Here we present density of states near the Fermi level, bulk modulus and transverse speed of sound for 6 crystals that contain hafnium, all calculated with r2SCAN+rVV10 in VASP.

| crystal | structure | DOS within 0.2 eV of the Fermi level (states/eV per atom) | bulk modulus (GPa) | transverse speed of sound (km/s) |
|---|---|---|---|---|
| HfRh3 | Cu3Au type | 0.781 | 249 | 3.115 |
| Hf2Pd | I4/mmm | 0.567 | 150 | 2.119 |
| HfAg3 | Cu3Au type | 1.038 | 122 | 1.549 |
| HfRu | CsCl type | 0.180 | 216 | 2.836 |
| HfB2 | P6/mmm | 0.095 | 264 | 4.791 |
| HfN | rock salt | 0.292 | 297 | 3.494 |

Crystals with a higher transverse speed of sound tend to have a higher bulk modulus as well. HfB2 and HfN go against this trend: HfB2 has the higher transverse speed of sound of the two (4.791 km/s against 3.494 km/s), yet its bulk modulus is lower (264 GPa against 297 GPa). The transverse speed of sound ranges from 1.549 km/s for HfAg3 to 4.791 km/s for HfB2.